Minimum direct gaps for a set of crystals that contain selenium

The table lists the minimum direct gaps of 9 crystals that contain selenium, calculated with LDA (VWN) in FLEUR. A separate method, PBE+D3(BJ), was used to relax the structures first. The mean atomic mass needs no calculation of the crystal. The formula gives it.

| crystal | minimum direct gap (eV) | mean atomic mass (u) |
|---|---|---|
| Sb2TeSeS (R3m) | 0.42 | 96.4 |
| GaSe (P-6m2) | 0.56 | 74.3 |
| HgPbTeSe (P6_3mc) | 0.60 | 153.6 |
| ZnSe2 (Pa-3) | 0.85 | 74.4 |
| Hf2Se3S (P3m1) | 1.09 | 104.3 |
| MoSeS (P3m1) | 1.10 | 69.0 |
| Hf3Se2S4 (P-3m1) | 1.18 | 91.3 |
| MoSe2 (P6_3/mmc) | 1.46 | 84.6 |
| WSe2 (R3m) | 1.66 | 113.9 |

The minimum direct gap ranges from 0.42 eV for Sb2TeSeS to 1.66 eV for WSe2. In this table, mean atomic mass and minimum direct gap show no clear relation.